Calculated gap between filled and empty levels and maximum shift of a host atom for a set of point defects in crystals that contain magnesium

The following table presents the gap between filled and empty levels and maximum shift of a host atom of 11 point defects in crystals that contain magnesium, as calculated with PBEsol using VASP 6.6.1.

| crystal | crystal structure | defect | gap between filled and empty levels (eV) | max. shift of a host atom (Å) |
|---|---|---|---|---|
| Mg3ZnO4 | Pm-3m | O vacancy (next to 6 Mg), cell of 31 atoms | 1.417 | 0.02 |
| MgS | wurtzite | H interstitial, cell of 37 atoms | 1.202 | 0.06 |
| Mg6SiGe2 | Immm | H interstitial, cell of 37 atoms | 0.000 | 0.07 |
| Mg5ZnO6 | C2/m | Mg vacancy (site 3 of 3), cell of 23 atoms | 0.000 | 0.13 |
| MgGeO3 | C2/m | Ge-on-Mg antisite, cell of 30 atoms | 1.030 | 0.18 |
| MgF2 | P4_2/mnm | Mg vacancy, −2.4% biaxial strain in the (001) plane, cell of 23 atoms | 0.000 | 0.19 |
| MgZn5Te6 | Cm | Zn vacancy (site 2 of 5), cell of 23 atoms | 0.000 | 0.23 |
| Mg2Hf3O8 | P6_3mc | Mg vacancy (4-fold site), cell of 25 atoms | 0.380 | 0.24 |
| MgGa2O4 | Imma | O vacancy (next to 3 Ga and 1 Mg), cell of 27 atoms | 1.404 | 0.25 |
| MgCd3Te2Se2 | Pm | Te interstitial, cell of 33 atoms | 0.547 | 1.43 |
| MgAl2Se2S2 | I4_1md | Al interstitial, cell of 29 atoms | 0.000 | 1.73 |

The maximum shift of a host atom does not follow the gap between filled and empty levels in any recognizable way across the crystals listed. Among the crystals in the table, the Al interstitial in MgAl2Se2S2 has the largest maximum shift of a host atom, at 1.73 Å, and the O vacancy in Mg3ZnO4 has the smallest maximum shift of a host atom, at 0.02 Å.